Calculated change in volume per atom, substitution energy and density of states near the Fermi level for scandium-doped crystals

Change in volume per atom, substitution energy and density of states near the Fermi level of 9 scandium-doped crystals, from PBEsol calculations in the unnamed plane-wave code.

```
crystal    crystal structure                      defect  change in volume (%)  substitution energy (eV)  DOS within 0.4 eV of the Fermi level (states/eV per atom)
CaCuO2                P4/mmm  Sc-doped, cell of 32 atoms                −1.192                     −1.43                                                      0.165
TiTaSi4                 F222  Sc-doped, cell of 36 atoms                 1.007                      0.48                                                      0.262
NbN                  WC type  Sc-doped, cell of 36 atoms                 0.072                     −0.13                                                      0.277
NiSi2               fluorite  Sc-doped, cell of 24 atoms                 5.020                      2.52                                                      0.334
Ta3Nb2VC3               P3m1  Sc-doped, cell of 36 atoms                 0.392                      0.58                                                      0.479
TiSi                    Cmmm  Sc-doped, cell of 32 atoms                 1.079                      0.27                                                      0.602
ZrOs2               P6_3/mmc  Sc-doped, cell of 36 atoms                −0.093                      0.10                                                      0.897
TiW                     Cmmm  Sc-doped, cell of 32 atoms                 0.757                      0.85                                                      1.234
TaV2             cubic Laves  Sc-doped, cell of 24 atoms                 1.011                      1.48                                                      1.438
```

- Change in volume per atom and substitution energy tend to rise together in this table.
- For Sc-doped TiSi the change in volume per atom is larger than for Sc-doped TiW (1.079 %, 0.757 %), but the substitution energy is lower (0.27 eV, 0.85 eV).
- Substitution energy ranges from −1.43 eV for Sc-doped CaCuO2 to 2.52 eV for Sc-doped NiSi2.

Each defect is neutral, and its energy counts atoms as exchanged with the pure elements.